## Calculated maximum shift of a host atom, outward shift of the neighbours and maximum gap near the Fermi level of point defects in crystals that contain lead

We calculate the maximum shift of a host atom, outward shift of the neighbours and maximum gap near the Fermi level of 6 point defects in crystals that contain lead. We use PBE and run the calculations in Quantum ESPRESSO 7.5. The table below shows the results.

\begin{tabular}{lrrrrr}
\hline
crystal & crystal structure & defect & max. shift of a host atom (Å) & mean outward shift of neighbours (Å) & max. gap near the Fermi level (eV) \\
\hline
SiPbC2 & R3m & Pb-on-Si antisite, −1\% biaxial strain in the (0001) plane, cell of 28 atoms & 0.314 & 0.305 & 0.59 \\
Si5PbC6 & P3m1 & Pb-on-Si antisite (site 5 of 5), cell of 36 atoms & 0.361 & 0.278 & 0.36 \\
ZrTi2Pb3O9 & Cmm2 & O vacancy (next to 2 Ti), cell of 29 atoms & 0.259 & 0.133 & 1.16 \\
PbS & I4/mmm & Pb vacancy, +2.25\% biaxial strain in the (001) plane, cell of 31 atoms & 0.144 & 0.108 & 0.56 \\
PbSbBrO2 & I4mm & Br vacancy, cell of 24 atoms & 0.104 & 0.025 & 1.40 \\
ZrHfPb2O6 & R3m & O vacancy (3-fold site), cell of 29 atoms & 0.442 & -0.018 & 1.60 \\
\hline
\end{tabular}

- The O vacancy in ZrHfPb2O6 has the largest maximum gap near the Fermi level in the table, at 1.60 eV. The Pb-on-Si antisite in Si5PbC6 has the smallest, at 0.36 eV.
- Crystals with a larger outward shift of the neighbours mostly have a smaller maximum gap near the Fermi level.
- The Pb-on-Si antisite in Si5PbC6 has an outward shift of the neighbours of 0.278 Å and a maximum gap near the Fermi level of 0.36 eV. The Pb-on-Si antisite in SiPbC2 has a larger outward shift of the neighbours, 0.305 Å. Its maximum gap near the Fermi level, 0.59 eV, is nonetheless larger. This pair goes against the trend.